For 13 crystals of space group I-4, the table gives the band gaps. These are calculated values, obtained with LDA in FLEUR. The crystal structures were relaxed beforehand with r2SCAN, a different method from the one used for the values here. The mean atomic mass in the table is taken from the formula, not from the calculations.

| crystal | mean atomic mass (u) | band gap (eV) |
|---|---|---|
| BeAg2SnS4 | 59.0 | 0.83 |
| CaMgSi2P4 | 30.6 | 1.16 |
| ZrHfNbVO8 | 45.1 | 0.00 |
| AlGaCu2Te4 | 91.8 | 0.52 |
| TlCu2BSe4 | 82.3 | 0.00 |
| BaCaZrHfO6 | 54.3 | 3.79 |
| ZnIn2Te4 | 115.1 | 0.75 |
| Zn2SiGeP4 | 44.4 | 1.06 |
| AlGaSe5 | 70.2 | 1.58 |
| AlCu2BSe4 | 60.1 | 1.24 |
| GaCu2BSe4 | 65.4 | 0.77 |
| InCu2BSe4 | 71.1 | 0.46 |
| AlGaTe5 | 105.0 | 1.24 |

In AlCu2BSe4 1.24 eV, GaCu2BSe4 0.77 eV, InCu2BSe4 0.46 eV, TlCu2BSe4 0.00 eV, a single element moves down its group from one entry to the next, and each step brings a drop in the band gap. Within this table, the band gap and the mean atomic mass look unrelated.